# Table of formation energy, minimum optical phonon frequency and maximum zone-centre phonon frequency without LO shift for crystals of three elements

The data cover 11 crystals of three elements. For each one the table gives the formation energy, minimum optical phonon frequency and maximum zone-centre phonon frequency without LO shift. We calculated them with vdW-DF-cx, using SIESTA 5.4.2.

| crystal | structure | formation energy (eV/atom) | min. optical phonon at Γ (cm⁻¹) | max. phonon at Γ, no LO shift (cm⁻¹) |
|---|---|---|---|---|
| Na2MgCd | P6_3/mmc | 0.020 | 58 | 213.82 |
| OsSnSe | Pmn2_1 | 0.008 | 84 | 270.11 |
| In2SbAs | P-4m2 | -0.102 | 40 | 200.25 |
| InAuSe2 | R3m | -0.128 | 37 | 161.99 |
| LiCdBi | half-Heusler | -0.193 | 112 | 190.00 |
| ZnGeN2 | P3m1 | -0.257 | 112 | 752.13 |
| Cu3AgO2 | R-3m | -0.350 | 61 | 624.47 |
| HfTa3C4 | Pm-3m | -0.837 | 147 | 671.06 |
| HfPtSi | half-Heusler | -1.000 | 186 | 274.12 |
| TaBiO4 | Cmmm | -2.215 | -103 | 763.97 |
| CaSiF6 | Fm-3m | -3.477 | -89 | 707.56 |

Sorting by maximum zone-centre phonon frequency without LO shift roughly reverses the order by formation energy. Crystals with a higher maximum zone-centre phonon frequency without LO shift mostly have a lower formation energy. One exception is Na2MgCd. It has a higher maximum zone-centre phonon frequency without LO shift than InAuSe2 (213.82 cm⁻¹ against 161.99 cm⁻¹), but its formation energy is higher (0.020 eV/atom against -0.128 eV/atom).

Likewise, OsSnSe has a higher maximum zone-centre phonon frequency without LO shift than LiCdBi, 270.11 cm⁻¹ against 190.00 cm⁻¹, but a higher formation energy, 0.008 eV/atom against -0.193 eV/atom. The highest formation energy belongs to Na2MgCd (0.020 eV/atom). The lowest formation energy belongs to CaSiF6 (-3.477 eV/atom). The table lists phonon frequencies. Imaginary frequencies are written as negative numbers. Where one appears, the structure is not stable in this form.